The volume per atom and density in the following table were computed in the unnamed code with PBEsol, for 8 crystals of space group P-6m2. The mean atomic mass needs no calculation of this kind, since it follows from the formula of each crystal.

| crystal | volume per atom (Å³) | mean atomic mass (u) | density (g/cm³) |
|---|---|---|---|
| BaP | 32.2 | 84.15 | 4.3 |
| Al4SbPS3 | 20.5 | 39.65 | 3.2 |
| ScTaS2 | 19.3 | 72.51 | 6.2 |
| HfGaN2F | 12.1 | 59.05 | 8.1 |
| K2ZnCdSb2 | 32.3 | 83.25 | 4.3 |
| Ti12TlSnPb2 | 17.7 | 81.99 | 7.7 |
| Co9Mo | 10.9 | 62.63 | 9.5 |
| ScZrAg6 | 17.9 | 97.93 | 9.1 |

- The density and the volume per atom mostly move in opposite directions here: when the density is higher, the volume per atom tends to be smaller.
- Compare K2ZnCdSb2 and Al4SbPS3: the density is higher for K2ZnCdSb2 (4.3 g/cm³, against 3.2 g/cm³), but the volume per atom is larger (32.3 Å³, against 20.5 Å³).
- With an average atomic mass of 83.25 u against 39.65 u for Al4SbPS3, the atoms of K2ZnCdSb2 are heavier, and that is why K2ZnCdSb2 is the denser crystal even though each atom has more room.
- Of all the crystals here, Co9Mo has the highest density (9.5 g/cm³), while Al4SbPS3 has the lowest (3.2 g/cm³).